### Calculated ionisation energy, electron affinity and minimum direct gap for films with (100) faces

For 7 films with (100) faces, the ionisation energy, electron affinity and minimum direct gap given here were computed at the HSEsol level using VASP. Before these calculations, all structures were relaxed with PBEsol.

```
crystal        crystal structure   film  ionisation energy (eV)  electron affinity (eV)  minimum direct gap (eV)
CuAgO(100)                P4_322  8.8 Å                   6.234                   5.562                      0.7
TiO2(100)               P4_2/mnm  6.9 Å                   8.954                   5.247                      3.7
Al2AsP(100)               Pmn2_1  9.9 Å                   6.040                   4.571                      1.5
Al5As2P3(100)               Imm2  3.9 Å                   6.399                   3.580                      2.9
GaInP2(100)               Pmn2_1  4.0 Å                   6.181                   3.504                      2.7
ZrO2(100)               P4_2/nmc  7.2 Å                   6.978                   1.933                      5.1
BaZnSO(100)                 Cmcm  3.9 Å                   5.650                   1.867                      3.8
```

Of all entries, ZrO2(100) shows the largest minimum direct gap (5.1 eV). At the other end stands CuAgO(100), with 0.7 eV. Crystals with a larger electron affinity tend to have a smaller minimum direct gap, although the trend is not without exceptions. TiO2(100) and GaInP2(100) run counter to this tendency. TiO2(100) has the larger electron affinity of the two, 5.247 eV against 3.504 eV, but a larger minimum direct gap, 3.7 eV against 2.7 eV.